Crystals that contain aluminium compared by maximum zone-centre phonon frequency without LO shift, elastic constant C44 and elastic constant C33

Using SevenNet-0 in SevenNet, we computed the maximum zone-centre phonon frequency without LO shift, elastic constant C44 and elastic constant C33 of 11 crystals that contain aluminium. The table summarizes what came out.

\begin{tabular}{lrrrr}
\hline
crystal & structure & max. phonon at Γ, no LO shift (cm⁻¹) & C44 (GPa) & C33 (GPa) \\
\hline
LuSc2AlO6 & P-6m2 & 790.1 & 78 & 275.98 \\
Ti3Al3C5 & P6\_3/mmc & 784.8 & 119 & 322.06 \\
ZrAlMo4N6 & P-3m1 & 782.2 & 81 & 674.26 \\
ScAlO3 & R3c & 693.2 & 96 & 247.50 \\
AlGaInN3 & I4mm & 650.6 & 81 & 213.36 \\
ScAlIn2O6 & R3 & 623.1 & 67 & 219.60 \\
AlMo4P2C & P-3m1 & 585.5 & 50 & 316.69 \\
Al5Ni3CuRu & P4mm & 341.1 & 46 & 167.18 \\
Al3NiPt & P3m1 & 313.8 & 31 & 239.13 \\
Al2RuMo5 & P-4m2 & 295.7 & 57 & 398.26 \\
Al4Ni2IrRu & R-3m & 289.3 & 35 & 290.91 \\
\hline
\end{tabular}

In most rows, a higher maximum zone-centre phonon frequency without LO shift is paired with a higher elastic constant C44. Treat this as a tendency, not a rule. When LuSc2AlO6 and ScAlO3 are compared, the tendency is reversed: LuSc2AlO6 has the higher maximum zone-centre phonon frequency without LO shift, 790.1 cm⁻¹ against 693.2 cm⁻¹, yet its elastic constant C44 is lower, 78 GPa against 96 GPa.